Below are 11 molybdenum-doped crystals with their change in volume per atom and maximum atomic spin moment. Each value was calculated in VASP with PBEsol.

```
crystal  crystal structure                      defect  change in volume (%)  max. spin moment of an atom (μB)
TiCo3           Cu3Au type  Mo-doped, cell of 32 atoms                −1.633                               0.0
LaTaO4              Cmc2_1  Mo-doped, cell of 24 atoms                −0.824                               0.7
TiNbCo4              F-43m  Mo-doped, cell of 24 atoms                −0.656                               0.2
CdSb2O6              P-31m  Mo-doped, cell of 27 atoms                −0.242                               0.6
LiNbF6                 R-3  Mo-doped, cell of 32 atoms                −0.149                               0.8
VFeRu2             Heusler  Mo-doped, cell of 32 atoms                 0.758                               2.9
AlCo             CsCl type  Mo-doped, cell of 32 atoms                 1.407                               0.2
CrAlCo2            Heusler  Mo-doped, cell of 32 atoms                 1.441                               1.7
ZrFe2          cubic Laves  Mo-doped, cell of 24 atoms                 1.545                               1.7
MnB2                P6/mmm  Mo-doped, cell of 24 atoms                 2.727                               2.3
LaAlO3                R-3c  Mo-doped, cell of 40 atoms                 2.735                               2.1
```

- As a rule of thumb, a larger change in volume per atom comes with a larger maximum atomic spin moment in this table. Some crystals do not follow it.
- Mo-doped ZrFe2 is an exception. Its change in volume per atom is larger than that of Mo-doped VFeRu2 (1.545 % against 0.758 %). Yet its maximum atomic spin moment is smaller: 1.7 μB against 2.9 μB.
- Mo-doped AlCo and Mo-doped LaTaO4 are another exception. Mo-doped AlCo has the larger change in volume per atom (1.407 % against −0.824 %), but its maximum atomic spin moment is smaller: 0.2 μB against 0.7 μB.
- Among these crystals, the maximum atomic spin moment of Mo-doped VFeRu2 is largest, at 2.9 μB. The maximum atomic spin moment of Mo-doped TiCo3 is smallest, at 0.0 μB.